**Density of states near the Fermi level and work function of films that contain nitrogen**

For 16 films that contain nitrogen we have calculated the density of states near the Fermi level and work function with RPBE, using GPAW 26.7.0, and the results are collected in the following table. All crystal structures had first been relaxed with PBEsol, and the calculations were then carried out on those structures.

| crystal | crystal structure | film | DOS within 0.2 eV of the Fermi level (states/eV per atom) | work function (eV) |
|---|---|---|---|---|
| Al2In3N5(110) | – | 8 Å, Al at the surface | 0.245 | 4.843 |
| Ta3W2N5(11-20) | – | 7 Å, W at the surface | 0.520 | 4.606 |
| Ta2WN3(11-20) | – | 9 Å, W at the surface | 0.450 | 4.604 |
| TaN(11-20) | – | 9 Å, Ta at the surface | 0.498 | 4.316 |
| Ga3Sb2N(100) | I-4m2 | 5.8 Å | 0.220 | 4.288 |
| InN(110) | – | 8 Å, In at the surface | 0.233 | 4.237 |
| TaNb3N4(10-10) | – | 10 Å, Ta at the surface | 0.451 | 3.910 |
| Ta3Nb2N5(11-20) | – | 7 Å, Nb at the surface | 0.514 | 3.873 |
| Ta3V2N5(11-20) | – | 7 Å, V at the surface | 0.295 | 3.855 |
| HfN(10-10) | NiAs type | 8.1 Å | 0.329 | 3.608 |
| NbN(10-10) | – | 10 Å, Nb at the surface | 0.478 | 3.471 |
| Ti4CN(100) | I-4m2 | 8.3 Å | 0.551 | 3.320 |
| Ti2In3N5(110) | – | 8 Å, Ti at the surface | 0.461 | 3.259 |
| Ti7C2N5(100) | C2/m | 9.4 Å | 0.332 | 2.893 |
| HfTiN2(110) | P4/mmm | 4.4 Å | 0.531 | 2.451 |
| TiGaN2(001) | – | 8 Å, Ti at the surface | 0.410 | 2.159 |

The density of states near the Fermi level does not appear to follow the work function in any clear way across this table. If we separate out the 5 crystals that contain titanium, their mean work function comes to 2.816 eV, compared with 4.146 eV for the others.